## Minimum direct gaps across crystals that contain oxygen

I ran 13 crystals that contain oxygen through CP2K 2026.2 at the PBE+D3(BJ) level. The table gives their minimum direct gaps. All crystal structures come from an earlier relaxation with PBE. The mean atomic mass is not a result of the runs. It comes from the formula.

| crystal | structure | minimum direct gap (eV) | mean atomic mass (u) |
|---|---|---|---|
| SiO2 | P6_222 | 5.692 | 20.03 |
| MgGeO3 | C2/c | 2.582 | 28.99 |
| CdAl2O4 | spinel | 2.685 | 32.91 |
| Ca2MgZn3O6 | R3 | 1.718 | 33.05 |
| KBrO3 | R3m | 3.839 | 33.40 |
| MgZn3O4 | I-42m | 1.254 | 35.56 |
| Ga3InO6 | Cm | 1.610 | 42.00 |
| LaLuAl2O6 | Pmma | 4.285 | 46.38 |
| CsLiTeO4 | I-4 | 2.925 | 47.35 |
| In2CdO4 | spinel | 0.962 | 58.01 |
| La2O3 | Pbcn | 3.904 | 65.16 |
| Na2Ag2TeO | Cmm2 | 1.708 | 67.55 |
| LaLuO3 | P3m1 | 3.876 | 72.38 |

SiO2 has the largest minimum direct gap, at 5.692 eV. In2CdO4 has the smallest, at 0.962 eV. I see no clear link between mean atomic mass and minimum direct gap in this table. Ca2MgZn3O6 and KBrO3 are close in mean atomic mass (33.05 u, 33.40 u) but not in minimum direct gap (1.718 eV, 3.839 eV).